The table lists Poisson's ratio, Young's modulus and Debye temperature for 10 crystals that contain indium. All values were calculated at the PET-MAD-S 1.6+D3(BJ) level with UPET.

```
crystal      structure  Poisson's ratio  Young's modulus (GPa)  elastic Debye temperature (K)
Sc5AlIn2N8          P2             0.22                    349                            751
Sc5In3N8          Cmm2             0.23                    321                            674
Y2Sc3In2N7        Imm2             0.23                    292                            627
Ga2InSb3          Imm2             0.27                     65                            227
GaInAs2            R3m             0.28                     80                            270
ScInO3             R32             0.31                    204                            535
In6BAs7            R3m             0.32                     64                            235
Y2Sc2GaInN6         C2             0.34                    157                            451
GaInAg2Se4         I-4             0.39                     37                            172
In2Ag2TeSe3         C2             0.39                     31                            152
```

The Poisson's ratio and the Young's modulus tend to move in opposite directions. Compare ScInO3 (Poisson's ratio 0.31, Young's modulus 204 GPa) with Ga2InSb3 (Poisson's ratio 0.27, Young's modulus 65 GPa). Here the crystal with the higher Poisson's ratio has the higher Young's modulus.